## Films that contain sulfur: band gap, electron affinity and ionisation energy

The table lists the band gap, electron affinity and ionisation energy of 8 films that contain sulfur, calculated with PBEsol in CP2K. These calculations use structures previously relaxed with r2SCAN.

```
crystal             crystal structure    film  band gap (eV)  electron affinity (eV)  ionisation energy (eV)
TiSnS4(110)                      Imma   7.5 Å           0.61                     5.7                    6.30
ZnCd2Hg3Te3S3(010)                 Cm  13.0 Å           0.52                     4.7                    5.22
RuS2(001)                        Pa-3  11.2 Å           0.87                     4.3                    5.14
CuAgS(010)                       Pnma   5.9 Å           1.48                     3.9                    5.35
Zn3SeS2(11-20)                   P3m1   7.7 Å           2.18                     3.7                    5.91
Zn4SeS3(11-20)                   P3m1   3.8 Å           3.07                     3.2                    6.27
KLuS2(11-20)                     R-3m   8.0 Å           2.57                     2.1                    4.62
Ca2SF2(11-20)                   P-3m1   9.7 Å           3.06                     1.6                    4.65
```

The largest band gap in the table belongs to Zn4SeS3(11-20), 3.07 eV, the smallest to ZnCd2Hg3Te3S3(010), 0.52 eV. Crystals with a larger band gap mostly have a smaller electron affinity. One exception is TiSnS4(110). Its band gap is larger than that of ZnCd2Hg3Te3S3(010), 0.61 eV against 0.52 eV, but its electron affinity is larger, 5.7 eV against 4.7 eV.